## Electron affinity and ionisation energy for films with (001) faces

For 10 films with (001) faces, the electron affinity and ionisation energy were calculated with rev-vdW-DF2 in VASP. The values are given below. Relaxation of the structures had been done with PBEsol in advance.

<table>
<tr><th>crystal</th><th>crystal structure</th><th>film</th><th>electron affinity (eV)</th><th>ionisation energy (eV)</th></tr>
<tr><td>WPbO4(001)</td><td>I4_1/a</td><td>6.0 Å</td><td>3.950</td><td>7.426</td></tr>
<tr><td>HfTiO4(001)</td><td>C2/m</td><td>14.5 Å</td><td>4.180</td><td>7.098</td></tr>
<tr><td>AgF(001)</td><td>rock salt</td><td>9.8 Å</td><td>6.363</td><td>6.452</td></tr>
<tr><td>Rb2CaH3Br(001)</td><td>–</td><td>15 Å, Br at the surface</td><td>2.435</td><td>6.005</td></tr>
<tr><td>CdAs(001)</td><td>Pbca</td><td>8.0 Å</td><td>4.092</td><td>4.815</td></tr>
<tr><td>PbTe(001)</td><td>rock salt</td><td>16.1 Å</td><td>3.932</td><td>4.706</td></tr>
<tr><td>Rb2CaH4(001)</td><td>–</td><td>15 Å, H at the surface</td><td>1.228</td><td>4.200</td></tr>
<tr><td>SrCaPdO3(001)</td><td>–</td><td>13 Å, Ca at the surface</td><td>3.401</td><td>3.892</td></tr>
<tr><td>NaMgAs(001)</td><td>P4/nmm</td><td>14.2 Å</td><td>2.269</td><td>3.231</td></tr>
<tr><td>BaSrPdO3(001)</td><td>–</td><td>13 Å, Ba at the surface</td><td>2.244</td><td>2.384</td></tr>
</table>

The ionisation energy of WPbO4(001), 7.426 eV, is the highest ionisation energy in the table. At the other end stands BaSrPdO3(001) with 2.384 eV. As a rule, the ionisation energy rises with the electron affinity in this table. An exception is AgF(001): its electron affinity is larger than that of WPbO4(001) (6.363 eV against 3.950 eV), yet its ionisation energy is lower (6.452 eV against 7.426 eV). PbTe(001) and Rb2CaH3Br(001) likewise depart from the tendency. The electron affinity of PbTe(001) is larger (3.932 eV against 2.435 eV), but its ionisation energy, at 4.706 eV, is lower than the 6.005 eV of Rb2CaH3Br(001). Similar electron affinity, different ionisation energy: WPbO4(001) has 3.950 eV and 7.426 eV, PbTe(001) has 3.932 eV and 4.706 eV.